**Table of crystals of space group P6_3/mmc with their computed mean nearest-neighbour distances**

For 19 crystals of space group P6_3/mmc we calculated the mean nearest-neighbour distances with PET-MAD-S 1.6 in UPET, and the table collects the results. The mean atomic mass is just the formula's atomic masses averaged, so it is not an output of the calculations.

| crystal | mean atomic mass (u) | mean nearest-neighbour distance (Å) |
|---|---|---|
| Au | 197 | 2.917 |
| KAu2 | 144 | 3.011 |
| Ta2N | 125 | 2.234 |
| Cs2Se | 115 | 3.623 |
| CoIrGe | 108 | 2.445 |
| TaZn2 | 104 | 2.594 |
| ZnTe | 96 | 2.589 |
| HfZn3 | 94 | 2.687 |
| ZrSi | 60 | 2.650 |
| Nb2BP | 57 | 2.356 |
| NbC | 52 | 2.127 |
| Co3Si | 51 | 2.408 |
| K2NaAs | 44 | 3.265 |
| ZrBeSi | 43 | 2.369 |
| Zr3Al3C5 | 38 | 2.146 |
| MgMoN2 | 37 | 2.125 |
| NaNbO2 | 37 | 2.196 |
| Cr2AlC | 36 | 2.128 |
| LiO | 11 | 1.781 |

- The mean nearest-neighbour distance is largest for Cs2Se (3.623 Å) and smallest for LiO (1.781 Å).
- As a rough pattern, crystals with a larger mean nearest-neighbour distance also tend to have a higher mean atomic mass, though not every pair follows it.
- Not every pair fits. For K2NaAs the mean nearest-neighbour distance is 3.265 Å and for Ta2N it is 2.234 Å, so K2NaAs is ahead there. Its mean atomic mass, however, is lower: 44 u for K2NaAs, 125 u for Ta2N.
- Take Ta2N and NaNbO2, with mean nearest-neighbour distance values of 2.234 Å and 2.196 Å. Those are nearly the same, but the mean atomic mass comes out as 125 u for Ta2N and 37 u for NaNbO2.